Calculated values, HSEsol in VASP 6.6.1: minimum direct gap and ionisation energy for 11 films with (010) faces, one row per crystal. I used structures relaxed beforehand with PBEsol.

```
crystal	crystal structure	film	minimum direct gap (eV)	ionisation energy (eV)
PbTe(010)	–	8 Å, Te at the surface	0.9	5.050
Ge2SnSe3(010)	Cm	8.0 Å	1.3	5.182
Sc2GeTe2Se2(010)	Imm2	8.5 Å	1.4	5.190
Al3SbAs2(010)	Imm2	12.4 Å	1.7	5.323
Hg5Te4Se(010)	Cm	9.1 Å	1.2	5.482
Ge5Te2Se2S(010)	Cm	4.0 Å	1.9	5.483
InTe(010)	C2/m	4.5 Å	1.5	5.502
ScAlIn2N4(010)	–	8 Å, N at the surface	2.2	5.596
GaIn3N4(010)	Cm	6.9 Å	1.6	6.125
Ga3AlN4(010)	Cm	7.9 Å	3.2	6.623
SiGeN2O(010)	Cm	8.9 Å	3.5	7.525
```

- Where the minimum direct gap is larger, the ionisation energy is usually higher too. The rule is not strict.
- Sc2GeTe2Se2(010) and Hg5Te4Se(010) do not fit the trend: minimum direct gap 1.4 eV against 1.2 eV, yet ionisation energy 5.190 eV against 5.482 eV, so the ionisation energy of Sc2GeTe2Se2(010) is lower.
- Al3SbAs2(010) and InTe(010) also go against the trend. Al3SbAs2(010) has the larger minimum direct gap of the two (1.7 eV against 1.5 eV), but its ionisation energy is lower than that of InTe(010) (5.323 eV against 5.502 eV).
- The 4 crystals that contain nitrogen have a mean ionisation energy of 6.467 eV, the others one of 5.316 eV.
- I get the lowest ionisation energy for PbTe(010) (5.050 eV) and the highest ionisation energy for SiGeN2O(010) (7.525 eV).